Density of states near the Fermi level and work function in films that contain ruthenium

None of the numbers in this table were measured. They are the density of states near the Fermi level and work function of 6 films that contain ruthenium, computed with vdW-DF in SIESTA 5.4.2. The atomic positions and cell shapes come from an earlier relaxation with PBEsol, a different method from the one used for the values themselves.

| crystal | crystal structure | film | DOS within 0.2 eV of the Fermi level (states/eV per atom) | work function (eV) |
|---|---|---|---|---|
| RuOsB4(110) | Pmm2 | 4.9 Å | 0.39 | 5.3 |
| IrRu(0001) | – | 8 Å, Ir at the surface | 0.91 | 5.0 |
| Ir3Ru2(001) | – | 10 Å, Ru at the surface | 1.19 | 4.8 |
| CoRu(0001) | – | 8 Å, Co at the surface | 1.37 | 4.3 |
| FeRu(0001) | – | 8 Å, Fe at the surface | 1.35 | 4.2 |
| CoNiRu(010) | P2_1/m | 5.1 Å | 1.63 | 4.2 |

On the whole, the work function and the density of states near the Fermi level move in opposite directions: where the work function is larger, the density of states near the Fermi level is usually lower. The tendency does not hold everywhere. Compared with FeRu(0001), CoRu(0001) has a larger work function (4.3 eV against 4.2 eV) but a higher density of states near the Fermi level (1.37 states/eV per atom against 1.35 states/eV per atom).